Computed band gap, electron affinity and ionisation energy of films with (010) faces

The table lists 8 films with (010) faces. For each, the band gap, electron affinity and ionisation energy come from LAK calculations run in VASP 6.6.1. Structure relaxation was done earlier, with r2SCAN.

| crystal | crystal structure | film | band gap (eV) | electron affinity (eV) | ionisation energy (eV) |
|---|---|---|---|---|---|
| Si2Ge3Sn(010) | Imm2 | 18.2 Å, H-capped | 1.0 | 3.3 | 4.275 |
| Ge6TeSe5(010) | Cm | 17.8 Å | 0.8 | 4.1 | 4.909 |
| Cd3Te2Se(010) | Imm2 | 13.5 Å | 1.6 | 4.0 | 5.602 |
| InAlN2(010) | Pna2_1 | 10.0 Å | 1.7 | 4.0 | 5.700 |
| Ta2O5(010) | Cmmm | 19.7 Å | 1.6 | 4.3 | 5.901 |
| ZrHfO4(010) | Pmmn | 7.1 Å | 4.1 | 2.1 | 6.214 |
| BiSI(010) | Pnma | 8.3 Å | 2.5 | 3.8 | 6.309 |
| SnSiO4(010) | Cmmm | 6.4 Å | 2.5 | 5.4 | 7.863 |

Of the crystals in the table, ZrHfO4(010) has the largest band gap, 4.1 eV, and Ge6TeSe5(010) the smallest band gap, 0.8 eV. On the whole, the ionisation energy is higher where the band gap is larger.

Compare ZrHfO4(010) with SnSiO4(010): band gap 4.1 eV against 2.5 eV, ionisation energy 6.214 eV against 7.863 eV. The band gap of ZrHfO4(010) is larger, and still its ionisation energy is lower. For the 3 crystals that contain oxygen, the band gap averages 2.7 eV. The remaining crystals average 1.5 eV.